Films that contain cadmium: ionisation energy, electron affinity, surface energy and band gap

Below are ionisation energy, electron affinity, surface energy and band gap of 7 films that contain cadmium. All values were calculated with PBEsol using VASP.

```
crystal           crystal structure    film  ionisation energy (eV)  electron affinity (eV)  surface energy (J/m²)  band gap (eV)
CdO(11-20)                 wurtzite   9.1 Å                   5.931                     5.4                   0.85          0.579
MgCdF4(100)                    Cmmm  10.4 Å                   8.124                     4.9                   0.64          3.179
V2CdO6(010)                    C2/m   7.1 Å                   6.996                     4.7                   0.67          2.263
ZnCdHgSe3(11-20)               P3m1   6.3 Å                   5.545                     4.3                   0.30          1.262
Mn3Cd2Te5(11-20)                R3m   4.5 Å                   4.607                     4.3                   0.30          0.344
Cd2SeS(11-20)                   R3m   6.3 Å                   5.746                     4.1                   0.40          1.604
KCdSb(100)                   P4/nmm   4.8 Å                   2.941                     2.4                   0.36          0.559
```

As a rule, the entries with higher surface energies also show higher ionisation energies. The trend breaks for CdO(11-20) and MgCdF4(100). Although the surface energy of CdO(11-20) is higher, at 0.85 J/m² against 0.64 J/m², its ionisation energy of 5.931 eV is lower than the 8.124 eV of MgCdF4(100).